For 11 films that contain iron, the work function, maximum atomic spin moment and density of states near the Fermi level below were calculated with LDA in SIESTA. The structures were relaxed beforehand with PBEsol.

```
crystal          crystal structure                     film  work function (eV)  max. spin moment of an atom (μB)  DOS within 0.2 eV of the Fermi level (states/eV per atom)
Fe2MoB4(001)                  Immm                   18.8 Å                 4.8                              1.55                                                        0.6
AlFe(110)                CsCl type                    6.2 Å                 4.8                              1.60                                                        1.3
Fe3TeSe2(10-10)                  –  10 Å, Te at the surface                 4.7                              2.03                                                        1.2
MnFe2(001)                    Fmmm                    6.0 Å                 5.0                              2.11                                                        1.5
FeSe(10-10)                      –  10 Å, Se at the surface                 5.0                              2.26                                                        1.2
Fe3Se2S(10-10)                   –   10 Å, S at the surface                 5.2                              2.39                                                        1.3
FeNiB(110)                    Fmmm                    3.6 Å                 4.6                              2.56                                                        1.0
Fe3Ni(110)                   Fm-3m                    7.9 Å                 4.9                              2.82                                                        1.1
Fe2NiPt(110)                  Pmmm                    4.2 Å                 5.0                              2.92                                                        1.2
FeNi(10-10)                   R-3m                    4.3 Å                 4.7                              2.94                                                        1.1
FeNi3(311)              Cu3Au type                    5.3 Å                 4.5                              3.10                                                        1.2
```

FeNi3(311) has the largest maximum atomic spin moment in the table (3.10 μB), and Fe2MoB4(001) has the smallest (1.55 μB). Across these entries, maximum atomic spin moment and work function vary without a clear connection. The maximum atomic spin moment averages 2.87 μB over the 5 crystals that contain nickel and 1.99 μB over all others.